Outward shift of the neighbours and density of states near the Fermi level of point defects in crystals that contain tin

The table below lists outward shift of the neighbours and density of states near the Fermi level for 9 point defects in crystals that contain tin, all calculated with r2SCAN in the unnamed code.

```json
[
  {"crystal": "CoCuSn2", "crystal structure": "P-3m1", "defect": "Sn-on-Cu antisite, cell of 36 atoms", "mean outward shift of neighbours (Å)": 0.1, "DOS within 0.4 eV of the Fermi level (states/eV per atom)": 0.55},
  {"crystal": "Cu2Ag10Sn3Sb", "crystal structure": "Pm", "defect": "Sb-on-Sn antisite (site 3 of 3), cell of 32 atoms", "mean outward shift of neighbours (Å)": 0.0, "DOS within 0.4 eV of the Fermi level (states/eV per atom)": 0.23},
  {"crystal": "CuSn", "crystal structure": "NiAs type", "defect": "Sn vacancy, cell of 31 atoms", "mean outward shift of neighbours (Å)": 0.1, "DOS within 0.4 eV of the Fermi level (states/eV per atom)": 0.33},
  {"crystal": "Ge7Sn", "crystal structure": "R3m", "defect": "Ge vacancy (site 1 of 7), cell of 31 atoms", "mean outward shift of neighbours (Å)": -0.3, "DOS within 0.4 eV of the Fermi level (states/eV per atom)": 0.16},
  {"crystal": "AgSnBi", "crystal structure": "R-3m", "defect": "Ag-on-Sn antisite, cell of 24 atoms", "mean outward shift of neighbours (Å)": -0.1, "DOS within 0.4 eV of the Fermi level (states/eV per atom)": 0.23},
  {"crystal": "SiGeSn2", "crystal structure": "P3m1", "defect": "Si vacancy (next to 1 Ge and 3 Sn), cell of 31 atoms", "mean outward shift of neighbours (Å)": -0.3, "DOS within 0.4 eV of the Fermi level (states/eV per atom)": 0.19},
  {"crystal": "InNi3Sn2", "crystal structure": "P6/mmm", "defect": "In vacancy, cell of 35 atoms", "mean outward shift of neighbours (Å)": 0.0, "DOS within 0.4 eV of the Fermi level (states/eV per atom)": 0.46},
  {"crystal": "Cu6SnO8", "crystal structure": "Fm-3m", "defect": "Sn-on-Cu antisite, cell of 30 atoms", "mean outward shift of neighbours (Å)": 0.0, "DOS within 0.4 eV of the Fermi level (states/eV per atom)": 0.43},
  {"crystal": "Si5Sn2", "crystal structure": "R3m", "defect": "Si-on-Sn antisite (site 1 of 4), cell of 42 atoms", "mean outward shift of neighbours (Å)": -0.2, "DOS within 0.4 eV of the Fermi level (states/eV per atom)": 0.04}
]
```

On the whole, crystals with a higher density of states near the Fermi level also have a larger outward shift of the neighbours, though not every pair follows this. Not every pair follows it. For the In vacancy in InNi3Sn2 the density of states near the Fermi level is 0.46 states/eV per atom and for the Sn vacancy in CuSn it is 0.33 states/eV per atom, but the outward shift of the neighbours of the In vacancy in InNi3Sn2 (0.0 Å) is smaller than that of the Sn vacancy in CuSn (0.1 Å).